**Electron affinity, ionisation energy and band gap across films with (010) faces that contain oxygen**

The table lists the electron affinity, ionisation energy and band gap of 8 films with (010) faces that contain oxygen, calculated with PBEsol in GPAW 26.7.0. The structures come from a prior relaxation with r2SCAN.

```json
[
  {"crystal": "PbSO3(010)", "crystal structure": "P2_1/m", "film": "8.0 Å", "electron affinity (eV)": 3.30, "ionisation energy (eV)": 5.63, "band gap (eV)": 2.33},
  {"crystal": "HfTiO4(010)", "crystal structure": "P2_12_12", "film": "5.1 Å", "electron affinity (eV)": 3.88, "ionisation energy (eV)": 6.74, "band gap (eV)": 2.86},
  {"crystal": "ZnWO4(010)", "crystal structure": "P2/c", "film": "11.4 Å", "electron affinity (eV)": 4.33, "ionisation energy (eV)": 7.17, "band gap (eV)": 2.84},
  {"crystal": "NaMoO3F(010)", "crystal structure": "P2_1/m", "film": "3.7 Å", "electron affinity (eV)": 4.33, "ionisation energy (eV)": 7.92, "band gap (eV)": 3.59},
  {"crystal": "SiGeO4(010)", "crystal structure": "Pc", "film": "14.2 Å", "electron affinity (eV)": 4.44, "ionisation energy (eV)": 7.67, "band gap (eV)": 3.22},
  {"crystal": "Ta2O5(010)", "crystal structure": "Cmmm", "film": "13.0 Å", "electron affinity (eV)": 4.93, "ionisation energy (eV)": 5.66, "band gap (eV)": 0.73},
  {"crystal": "ZrHfTi2O8(010)", "crystal structure": "Imm2", "film": "10.1 Å", "electron affinity (eV)": 5.30, "ionisation energy (eV)": 7.13, "band gap (eV)": 1.82},
  {"crystal": "TiO2(010)", "crystal structure": "Pbca", "film": "9.2 Å", "electron affinity (eV)": 5.45, "ionisation energy (eV)": 7.89, "band gap (eV)": 2.44}
]
```

A larger band gap tends to go with a higher ionisation energy. Compare HfTiO4(010) with TiO2(010): HfTiO4(010) has the larger band gap (2.86 eV versus 2.44 eV) but the lower ionisation energy (6.74 eV versus 7.89 eV). Ta2O5(010) shows the smallest band gap, 0.73 eV, and NaMoO3F(010) the largest, 3.59 eV.